Poisson's ratio, transverse speed of sound, Young's modulus and mean nearest-neighbour distance in a set of crystals of space group Pm-3m

The table below gives the Poisson's ratio, transverse speed of sound, Young's modulus and mean nearest-neighbour distance of 8 crystals of space group Pm-3m, calculated with r2SCAN in the unnamed code.

\begin{tabular}{lrrrr}
\hline
crystal & Poisson's ratio & transverse speed of sound (km/s) & Young's modulus (GPa) & mean nearest-neighbour distance (Å) \\
\hline
MgZn3O4 & 0.295 & 3.798 & 229.22 & 2.13 \\
ZnCd3O4 & 0.339 & 2.680 & 151.07 & 2.31 \\
Yb4SeS3 & 0.180 & 2.536 & 122.60 & 2.81 \\
La4BiSb3 & 0.256 & 2.189 & 79.01 & 3.29 \\
Pb4SeS3 & 0.266 & 2.013 & 77.93 & 3.02 \\
Pb4Se3S & 0.264 & 1.930 & 74.40 & 3.07 \\
CdPb3Te4 & 0.284 & 1.692 & 57.26 & 3.21 \\
Cs3RbH4 & 0.220 & 1.469 & 17.04 & 3.15 \\
\hline
\end{tabular}

The largest mean nearest-neighbour distance in the table belongs to La4BiSb3 (3.29 Å). The smallest mean nearest-neighbour distance belongs to MgZn3O4 (2.13 Å). Crystals with a larger mean nearest-neighbour distance tend, on the whole, to have a lower transverse speed of sound. La4BiSb3 and Pb4Se3S illustrate an exception: the mean nearest-neighbour distance of La4BiSb3 (3.29 Å) is larger than that of Pb4Se3S (3.07 Å), but the transverse speed of sound of La4BiSb3 (2.189 km/s) is higher than that of Pb4Se3S (1.930 km/s).